## Outward shift of the neighbours, density of states near the Fermi level and maximum shift of a host atom of point defects in crystals that contain tellurium

The table lists the outward shift of the neighbours, density of states near the Fermi level and maximum shift of a host atom of 7 point defects in crystals that contain tellurium, calculated with r2SCAN in the unnamed code.

| crystal | crystal structure | defect | mean outward shift of neighbours (Å) | DOS within 0.4 eV of the Fermi level (states/eV per atom) | max. shift of a host atom (Å) |
|---|---|---|---|---|---|
| NbWTe4 | – | Nb-on-Te antisite (next to 2 Nb and 1 W), sheet, cell of 36 atoms | -0.1 | 0.430 | 0.30 |
| Ag3BiTe4 | C2/m | Ag-on-Te antisite (next to 5 Ag and 1 Bi), cell of 24 atoms | -0.1 | 0.405 | 0.26 |
| Re3SnTe4S4 | R3m | Sn-on-Te antisite (next to 2 Re and 1 Sn), cell of 24 atoms | 0.0 | 0.397 | 0.22 |
| In4Te3 | R-3m | In vacancy (next to 6 Te), cell of 27 atoms | 0.0 | 0.394 | 0.20 |
| TlCu2Te2 | I4/mmm | Tl-on-Cu antisite, cell of 25 atoms | 0.2 | 0.362 | 0.28 |
| Pt3Te4Se2 | Cm | Se vacancy (site 2 of 2), cell of 26 atoms | 0.1 | 0.303 | 0.22 |
| Cd3Te2Se | C2 | Te-on-Cd antisite (next to 2 Se and 2 Te), cell of 24 atoms | 0.3 | 0.033 | 1.00 |

These data show no clear trend of outward shift of the neighbours with maximum shift of a host atom. The maximum shift of a host atom is largest for the Te-on-Cd antisite in Cd3Te2Se, at 1.00 Å, and smallest for the In vacancy in In4Te3, at 0.20 Å.